# Crystals with the half-Heusler structure and their calculated band gap, volume per atom, maximum zone-centre phonon frequency without LO shift and minimum optical phonon frequency

Let's start with the table. It holds the band gap, volume per atom, maximum zone-centre phonon frequency without LO shift and minimum optical phonon frequency of 7 crystals with the half-Heusler structure, all computed with r2SCAN+D3(BJ) in the unnamed plane-wave code.

| crystal | band gap (eV) | volume per atom (Å³) | max. phonon at Γ, no LO shift (cm⁻¹) | min. optical phonon at Γ (cm⁻¹) |
|---|---|---|---|---|
| MgHgBi | 0.0 | 27.79 | 128.7 | 85 |
| CeSO | 1.3 | 18.54 | 327.5 | 143 |
| CeTeO | 0.8 | 24.89 | 187.5 | -116 |
| MgCuBi | 0.0 | 20.93 | 200.7 | 149 |
| LiMgBi | 0.0 | 22.25 | 384.0 | 129 |
| LiCuS | 1.5 | 13.71 | 397.4 | 168 |
| CeSeO | 1.1 | 20.52 | 231.2 | 77 |

If you scan the volume per atom column, the top value belongs to MgHgBi with 27.79 Å³ and the bottom value to LiCuS with 13.71 Å³. The volume per atom and the band gap mostly pull in opposite directions here. Where the volume per atom is larger, the band gap is usually smaller. CeTeO and MgCuBi go against the trend. CeTeO has the larger volume per atom of the two (24.89 Å³ versus 20.93 Å³), but its band gap of 0.8 eV is larger than the 0.0 eV we get for MgCuBi. Averaged over the 3 crystals that contain magnesium, the volume per atom is 23.66 Å³. Over the remaining crystals it is 19.41 Å³.

One thing to watch for in this table: a negative frequency is how the code reports an imaginary one. If you see it, the structure isn't stable in this form.